Point defects in crystals that contain tin, with computed defect formation energy, maximum shift of a host atom and density of states near the Fermi level

For 9 point defects in crystals that contain tin, the defect formation energy, maximum shift of a host atom and density of states near the Fermi level were calculated with r2SCAN, using the unnamed plane-wave code, and the results are collected in the following table.

| crystal | crystal structure | defect | defect formation energy (eV) | max. shift of a host atom (Å) | DOS within 0.4 eV of the Fermi level (states/eV per atom) |
|---|---|---|---|---|---|
| AgPd2Sn | P4/mmm | Pd interstitial, cell of 33 atoms | 2.44 | 0.51 | 0.443 |
| AuSn4 | C2/c | O interstitial, cell of 31 atoms | -1.97 | 0.44 | 0.368 |
| Sn4As3 | R-3m | Sn vacancy (3-fold site), cell of 27 atoms | 0.81 | 0.32 | 0.342 |
| Ga2Ag9Sn | P-3m1 | Sn-on-Ga antisite, cell of 36 atoms | 0.11 | 0.06 | 0.294 |
| GeSn | zinc blende | Sn interstitial, cell of 33 atoms | 3.72 | 0.14 | 0.231 |
| Li3Ag3Sn2 | Pmm2 | Sn interstitial, −1% biaxial strain in the (001) plane, cell of 33 atoms | 1.73 | 2.67 | 0.230 |
| ZnSnSbAs | R3m | Sb vacancy, cell of 27 atoms | 1.47 | 0.45 | 0.202 |
| Ge2Sn | P3m1 | F interstitial, cell of 25 atoms | -2.05 | 0.03 | 0.128 |
| SiGeSn2 | P3m1 | O interstitial, cell of 33 atoms | -2.31 | 0.56 | 0.099 |

Of the crystals listed, the Sn interstitial in Li3Ag3Sn2 has the largest maximum shift of a host atom (2.67 Å), while the F interstitial in Ge2Sn has the smallest maximum shift of a host atom (0.03 Å). For the crystals listed here, the defect formation energy cannot be predicted from the maximum shift of a host atom in any clear way. If the crystals that contain silver are taken separately, 3 in number, their mean maximum shift of a host atom is found to be 1.08 Å, compared with 0.32 Å for the remainder.